Below are 9 crystals that contain silicon with their density and degree of spin polarisation near the Fermi level. All values were calculated with PBE using GPAW.

| crystal | density (g/cm³) | degree of spin polarisation (%) |
|---|---|---|
| MnPtSi (half-Heusler) | 9.382 | 39 |
| Co3PtSi4 (P4mm) | 8.140 | 49 |
| MnFe2Si (Heusler) | 7.364 | 98 |
| CoMoSi (half-Heusler) | 7.103 | 55 |
| TiSiSnC (P3m1) | 4.712 | 10 |
| MnNiRhSi (F-43m) | 8.017 | 33 |
| MnAgSi (half-Heusler) | 5.844 | 69 |
| VNiSi (half-Heusler) | 5.532 | 84 |
| Al3Co4Si (R3) | 6.023 | 1 |

Sorting by degree of spin polarisation near the Fermi level gives no recognisable order in density. Density ranges from 4.712 g/cm³ for TiSiSnC to 9.382 g/cm³ for MnPtSi. The mean density is 7.652 g/cm³ among the 4 crystals that contain manganese and 6.302 g/cm³ among the rest.